Here we compare 13 titanium vacancies by their maximum shift of a host atom and density of states near the Fermi level. Every value comes from a PBEsol calculation in VASP 6.6.1.

| crystal | crystal structure | defect | max. shift of a host atom (Å) | DOS within 0.4 eV of the Fermi level (states/eV per atom) |
|---|---|---|---|---|
| TiNbH4 | R-3m | Ti vacancy, cell of 23 atoms | 0.09 | 0.30 |
| Ti8C5 | R-3m | Ti vacancy (3-fold site), cell of 25 atoms | 0.07 | 0.60 |
| Ti5Te4 | I4/m | Ti vacancy (12-fold site), cell of 26 atoms | 0.11 | 0.82 |
| Ti3TaAl8 | Imm2 | Ti vacancy (site 2 of 3), cell of 23 atoms | 0.08 | 0.45 |
| Zr3Hf2TiN6 | P3m1 | Ti vacancy, cell of 47 atoms | 0.10 | 0.29 |
| TiMo3N4 | P-6m2 | Ti vacancy, cell of 31 atoms | 0.17 | 0.41 |
| Ti2SiGe | P-6m2 | Ti vacancy, cell of 35 atoms | 0.25 | 0.61 |
| ZrTi4N5 | C2/m | Ti vacancy (site 2 of 2), cell of 29 atoms | 0.12 | 0.33 |
| Hf3Ti4TaSi8 | Pm | Ti vacancy (site 3 of 4), cell of 31 atoms | 0.10 | 0.41 |
| Hf2TiC3 | P-3m1 | Ti vacancy, cell of 23 atoms | 0.08 | 0.28 |
| ZrHfTi2Si8 | C222 | Ti vacancy, cell of 35 atoms | 0.08 | 0.39 |
| TiAl6W | Cmmm | Ti vacancy, cell of 31 atoms | 0.13 | 0.33 |
| TiVO4 | Cmmm | Ti vacancy, cell of 23 atoms | 0.23 | 0.05 |

Between the Ti vacancy in Ti8C5, at 0.07 Å, and the Ti vacancy in Ti2SiGe, at 0.25 Å, lie the maximum shifts of a host atom of all the other crystals. This set of crystals reveals no clear connection between the maximum shift of a host atom and the density of states near the Fermi level.